For 11 crystals that contain oxygen, the volume per atom and band gap given here come from mBEEF calculations run in VASP 6.6.1. Values of mean atomic mass come from the chemical formula rather than from the calculations.

```
crystal	structure	mean atomic mass (u)	volume per atom (Å³)	band gap (eV)
La2CuO4	I4/mmm	58	14.4	0.00
La3InO	Pm-3m	110	25.8	0.00
CuSiO3	R3c	28	8.4	0.00
Rb2O	antifluorite	62	26.8	1.92
BaTiO3	P4mm	47	13.1	2.30
MgTaVO6	Cm	39	11.8	2.80
TiSnO4	I-4m2	38	12.7	2.81
TiGeO4	I-4m2	31	11.0	2.90
SrO	NiAs type	52	17.3	3.75
LiNbO3	R3c	30	10.5	4.19
LiTaO3	R3c	47	10.4	4.40
```

The mean atomic mass tends to follow the volume per atom: a larger volume per atom usually comes with a higher mean atomic mass. The tendency does not hold for TiSnO4 and LiTaO3. With a larger volume per atom (12.7 Å³ against 10.4 Å³), TiSnO4 still has a lower mean atomic mass (38 u against 47 u). Among these crystals, the largest volume per atom belongs to Rb2O and the smallest volume per atom to CuSiO3.